### Calculated band gap and surface energy for films that contain chlorine

Below, the band gap and surface energy are listed for 10 films that contain chlorine. These values were obtained from calculations with r2SCAN in the unnamed plane-wave code.

\begin{tabular}{lrrrr}
\hline
crystal & crystal structure & film & band gap (eV) & surface energy (J/m²) \\
\hline
ScCu2N2Cl(11-20) & P-6m2 & 6.3 Å & 0.000 & 0.59 \\
Rb2SbCl6(111) & Fm-3m & 17.5 Å & 0.000 & 0.08 \\
Li5NCl2(11-20) & R-3m & 3.6 Å & 1.455 & 0.40 \\
AgCl(110) & rock salt & 21.2 Å & 1.482 & 0.41 \\
LiAgCl2(10-10) & R-3m & 7.5 Å & 2.765 & 0.34 \\
Na3Ag2Cl5(010) & Immm & 5.5 Å & 2.951 & 0.20 \\
CdHClO(11-20) & P6\_3mc & 9.1 Å & 3.515 & 0.48 \\
ThCl4(110) & I4\_1/amd & 11.9 Å & 4.091 & 0.29 \\
SrCl2(110) & fluorite & 7.3 Å & 5.102 & 0.35 \\
KCl(110) & rock salt & 11.3 Å & 5.117 & 0.30 \\
\hline
\end{tabular}

No clear relation between the band gap and the surface energy can be seen in this table.